## Point defects in crystals that contain magnesium: change in volume per atom, distance to the site's neighbours and gap between filled and empty levels

For 14 point defects in crystals that contain magnesium, we calculated the change in volume per atom, distance to the site's neighbours and gap between filled and empty levels with HSE06 as implemented in VASP 6.6.1.

| crystal | crystal structure | defect | change in volume (%) | mean distance to neighbours (Å) | gap between filled and empty levels (eV) |
|---|---|---|---|---|---|
| Mg2C3 | Pnnm | 16.7% O | 1.3 | 1.99 | 1.764 |
| MgZnO2 | I-42d | 25% Li, +0.75% biaxial strain in the (001) plane | -0.8 | 2.01 | 0.000 |
| MgO | rock salt | Ga-doped, cell of 32 atoms | 2.1 | 2.19 | 0.509 |
| MgAl2O4 | spinel | 12.5% Se | 11.8 | 2.34 | 3.623 |
| Mg2C | antifluorite | 6.25% Se | 5.2 | 2.40 | 0.820 |
| MgCu2GeTe4 | I-42m | 5% As | -1.7 | 2.43 | 0.000 |
| Mg2AlAgTe4 | I-42m | S-doped, cell of 40 atoms | -1.9 | 2.49 | 2.651 |
| MgGeO3 | R-3 | 16.7% S | 21.2 | 2.52 | 4.525 |
| Mg2Si2AsP3 | C2 | Bi-doped, cell of 64 atoms | 1.0 | 2.69 | 1.770 |
| Mg8SiGe3 | Pm-3m | P-doped, cell of 24 atoms | -1.4 | 2.77 | 0.000 |
| Li2Mg2BiAs | P-4m2 | 25% Sn | -0.4 | 2.83 | 0.000 |
| MgTe | wurtzite | Sn-doped, cell of 48 atoms | 1.3 | 3.07 | 2.179 |
| MgHgTe2 | I-42d | Cl-doped, cell of 40 atoms | 1.1 | 3.12 | 0.000 |
| Ba2MgAs2 | Cmc2_1 | Rb-doped, cell of 30 atoms | 0.2 | 3.42 | 0.000 |

Of all crystals listed, Rb-doped Ba2MgAs2 has the largest distance to the site's neighbours (3.42 Å), while Mg2C3 with 16.7% O has the smallest distance to the site's neighbours (1.99 Å). The gap between filled and empty levels does not follow the distance to the site's neighbours in any clear way here. A similar distance to the site's neighbours does not guarantee a similar gap between filled and empty levels. S-doped Mg2AlAgTe4 and MgGeO3 with 16.7% S have a distance to the site's neighbours of 2.49 Å and 2.52 Å but a gap between filled and empty levels of 2.651 eV and 4.525 eV. The 3 crystals that contain arsenic have a mean distance to the site's neighbours of 2.98 Å, compared with 2.48 Å for the others.